I ran PBEsol calculations in Quantum ESPRESSO for 10 crystals of four elements, and the table below gives the density of states near the Fermi level and formation energy that came out of them. The column with the mean atomic mass needs no calculation, as it is fixed by the formula.

```json
[
  {"crystal": "InBH4S", "structure": "F-43m", "DOS within 0.2 eV of the Fermi level (states/eV per atom)": 0.113, "mean atomic mass (u)": 23, "formation energy (eV/atom)": 0.159},
  {"crystal": "Ga2In2AsN3", "structure": "R3m", "DOS within 0.2 eV of the Fermi level (states/eV per atom)": 0.180, "mean atomic mass (u)": 61, "formation energy (eV/atom)": -0.089},
  {"crystal": "ZrHf2C2N", "structure": "I4mm", "DOS within 0.2 eV of the Fermi level (states/eV per atom)": 0.203, "mean atomic mass (u)": 81, "formation energy (eV/atom)": -1.354},
  {"crystal": "HfNiRu2Si4", "structure": "Pm", "DOS within 0.2 eV of the Fermi level (states/eV per atom)": 0.328, "mean atomic mass (u)": 69, "formation energy (eV/atom)": -0.514},
  {"crystal": "Ni2AgPdSi4", "structure": "Pm", "DOS within 0.2 eV of the Fermi level (states/eV per atom)": 0.336, "mean atomic mass (u)": 56, "formation energy (eV/atom)": -0.281},
  {"crystal": "La2AlRuO6", "structure": "P4/mmm", "DOS within 0.2 eV of the Fermi level (states/eV per atom)": 0.339, "mean atomic mass (u)": 50, "formation energy (eV/atom)": -2.731},
  {"crystal": "NbW2MoC4", "structure": "Pmm2", "DOS within 0.2 eV of the Fermi level (states/eV per atom)": 0.361, "mean atomic mass (u)": 76, "formation energy (eV/atom)": -0.237},
  {"crystal": "GaCu2IN2", "structure": "I-4m2", "DOS within 0.2 eV of the Fermi level (states/eV per atom)": 0.385, "mean atomic mass (u)": 59, "formation energy (eV/atom)": 0.240},
  {"crystal": "CrCdTeSe", "structure": "R3m", "DOS within 0.2 eV of the Fermi level (states/eV per atom)": 0.501, "mean atomic mass (u)": 93, "formation energy (eV/atom)": -0.106},
  {"crystal": "CuWPb2S6", "structure": "I4/m", "DOS within 0.2 eV of the Fermi level (states/eV per atom)": 0.575, "mean atomic mass (u)": 85, "formation energy (eV/atom)": -0.316}
]
```

GaCu2IN2 comes out with the highest formation energy in the table (0.240 eV/atom), and La2AlRuO6 with the lowest formation energy (-2.731 eV/atom). I looked for a link between the formation energy and the mean atomic mass, but within this table there is none that stands out.